**Table of formation energy and minimum direct gap for crystals that contain tellurium**

This section reports the formation energy and minimum direct gap of 12 crystals that contain tellurium. The values were calculated with VASP 6.6.1, using r2SCAN+rVV10.

```json
[
  {"crystal": "LiAlTe2", "structure": "P3m1", "formation energy (eV/atom)": -0.698, "minimum direct gap (eV)": 1.561},
  {"crystal": "WTeSe", "structure": "P-3m1", "formation energy (eV/atom)": -0.310, "minimum direct gap (eV)": 1.375},
  {"crystal": "Pb2TeSe", "structure": "Pmn2_1", "formation energy (eV/atom)": -0.563, "minimum direct gap (eV)": 0.733},
  {"crystal": "W2MoTe6", "structure": "P3m1", "formation energy (eV/atom)": -0.150, "minimum direct gap (eV)": 0.994},
  {"crystal": "WTe2", "structure": "P6_3/mmc", "formation energy (eV/atom)": -0.080, "minimum direct gap (eV)": 1.069},
  {"crystal": "GeSnTeSe", "structure": "P-6m2", "formation energy (eV/atom)": -0.134, "minimum direct gap (eV)": 1.016},
  {"crystal": "Pb3Te2Se", "structure": "P-3m1", "formation energy (eV/atom)": -0.550, "minimum direct gap (eV)": 0.888},
  {"crystal": "Sb2Te2Se", "structure": "R-3m", "formation energy (eV/atom)": -0.200, "minimum direct gap (eV)": 0.154},
  {"crystal": "Mo4TeS7", "structure": "R3m", "formation energy (eV/atom)": -0.951, "minimum direct gap (eV)": 1.636},
  {"crystal": "Sc2GeTe4", "structure": "I-4m2", "formation energy (eV/atom)": -0.943, "minimum direct gap (eV)": 0.471},
  {"crystal": "MoTe2", "structure": "R3m", "formation energy (eV/atom)": -0.299, "minimum direct gap (eV)": 1.147},
  {"crystal": "WMoTe4", "structure": "Cmm2", "formation energy (eV/atom)": -0.182, "minimum direct gap (eV)": 1.138}
]
```

For the crystals listed here, the minimum direct gap and the formation energy appear to be unrelated. Of the crystals listed, Mo4TeS7 has the largest minimum direct gap, 1.636 eV, and Sb2Te2Se has the smallest minimum direct gap, 0.154 eV.